A table of minimum direct gap and electron affinity for sheets that contain nitrogen

For 8 sheets that contain nitrogen the table gives minimum direct gap and electron affinity, each value calculated at the HSE06@PBE level with GPAW 26.7.0. The starting point is a set of structures relaxed with PBE+D3(BJ), a different method from the one behind these results.

| crystal | form | minimum direct gap (eV) | electron affinity (eV) |
|---|---|---|---|
| NbAlBr2N2 | single layer | 3.4 | 3.76 |
| HfBrN | 3 layers | 3.3 | 3.45 |
| BiAsN2F2 | single layer | 3.3 | 3.37 |
| AlB3P2N2 | single layer | 3.3 | 3.26 |
| ZrBrN | single layer | 3.1 | 3.91 |
| AgNO2 | 5 layers | 3.0 | 5.13 |
| ZrSnN2Cl2 | single layer | 2.9 | 5.24 |
| In2NCl | 2 layers | 1.8 | 4.49 |

NbAlBr2N2 comes out with the largest minimum direct gap in the table, 3.4 eV, while In2NCl has the smallest, 1.8 eV. On the whole, the larger the minimum direct gap, the smaller the electron affinity, as a rule rather than without fail. The tendency does not hold for every pair. NbAlBr2N2 has the larger minimum direct gap (3.4 eV against 3.3 eV for BiAsN2F2), yet its electron affinity of 3.76 eV is larger than that of BiAsN2F2, at 3.37 eV.